**Point defects in crystals that contain carbon: distance to the site's neighbours and change in volume per atom**

The distance to the site's neighbours and change in volume per atom of 17 point defects in crystals that contain carbon were obtained from PET-OMat-S+D3(BJ) calculations run in UPET, and the results are tabulated here.

| crystal | crystal structure | defect | mean distance to neighbours (Å) | change in volume (%) |
|---|---|---|---|---|
| Si3C5 | P-43m | B-doped, cell of 32 atoms | 1.71 | -2.5 |
| LaCO | C2/m | Y-doped, cell of 24 atoms | 2.31 | -2.3 |
| Sr2SiCN4 | C2/m | B-doped, cell of 32 atoms | 1.35 | -1.2 |
| SiC | P6_3mc | N-doped, cell of 32 atoms | 1.91 | -0.9 |
| Nb3VC2 | P3m1 | 25% N | 2.17 | -0.7 |
| TiSiC2 | P3m1 | 12.5% V, +2% biaxial strain in the (0001) plane | 1.97 | -0.7 |
| Si3SnC4 | P3m1 | Ga-doped, +1.5% biaxial strain in the (0001) plane, cell of 32 atoms | 2.02 | -0.6 |
| Zr3Si5C8 | P-4 | P-doped, cell of 32 atoms | 1.86 | -0.6 |
| SiC3 | R3m | N-doped, −0.75% biaxial strain in the (0001) plane, cell of 28 atoms | 1.85 | -0.5 |
| GeC | P6_3mc | Al-doped, −2% biaxial strain in the (0001) plane, cell of 32 atoms | 1.97 | 0.2 |
| BaCO3 | C2/m | 16.7% B | 1.38 | 1.0 |
| CaH2CClO3 | C2/m | Br-doped, cell of 32 atoms | 2.18 | 1.3 |
| Si4SnC5 | I-4m2 | 10% B | 2.07 | 1.7 |
| LiC | Immm | Ga-doped, −1.5% biaxial strain in the (100) plane, cell of 32 atoms | 1.81 | 2.7 |
| Si5SnC6 | P3m1 | Bi-doped, cell of 48 atoms | 2.17 | 2.8 |
| K2PtC2 | P-3m1 | 25% B | 1.40 | 4.0 |
| Si5PbC6 | P3m1 | 16.7% N | 1.85 | 4.9 |

Sorting the crystals by change in volume per atom did not bring the distances to the site's neighbours into any clear order. The calculated change in volume per atom was largest for Si5PbC6 with 16.7% N (4.9 %) and smallest for B-doped Si3C5 (-2.5 %).